# Formation energy, density of states near the Fermi level and mean nearest-neighbour distance of crystals that contain bismuth

This table gives 15 crystals that contain bismuth and their formation energy, density of states near the Fermi level and mean nearest-neighbour distance. All values come from r2SCAN calculations run in VASP 6.6.1.

| crystal | structure | formation energy (eV/atom) | DOS within 0.2 eV of the Fermi level (states/eV per atom) | mean nearest-neighbour distance (Å) |
|---|---|---|---|---|
| KSrNbBiO6 | F-43m | −2.35 | 0.2 | 2.1942 |
| RuBiO3 | R3m | −0.98 | 0.6 | 2.0541 |
| ScBi2S4I | P4/mmm | −0.76 | 0.1 | 2.7759 |
| PtBi2 | P31m | −0.22 | 0.4 | 2.7865 |
| CaSnBi2 | P4/mmm | −0.37 | 0.5 | 3.4235 |
| Zn6Bi3As | R-3m | 0.19 | 0.3 | 2.6216 |
| Zn4Bi2O | I4/mmm | −0.12 | 0.3 | 2.2769 |
| Cu3Bi | Pmmn | 0.18 | 0.4 | 2.5611 |
| Ca4SnBi | P4mm | −0.75 | 0.7 | 3.2118 |
| In3Ag3BiSb | Pm | 0.05 | 0.4 | 2.8387 |
| Zr2AlRh4Bi | R-3m | −0.81 | 0.4 | 2.6435 |
| SnBi | I-4m2 | 0.12 | 0.5 | 3.1833 |
| TlW2BiO6 | Pmm2 | −1.53 | 0.3 | 2.1112 |
| Zn2SiSnBi4 | I-4 | 0.13 | 0.0 | 2.7386 |
| LaLuBiAs | R3m | −1.41 | 0.1 | 3.0138 |

No clear link between the formation energy and the mean nearest-neighbour distance appears in these data. The 4 crystals that contain oxygen have a mean formation energy of −1.25 eV/atom. The others have a mean of −0.33 eV/atom. Among these crystals, the formation energy is highest for Zn6Bi3As and lowest for KSrNbBiO6. The values are 0.19 eV/atom and −2.35 eV/atom.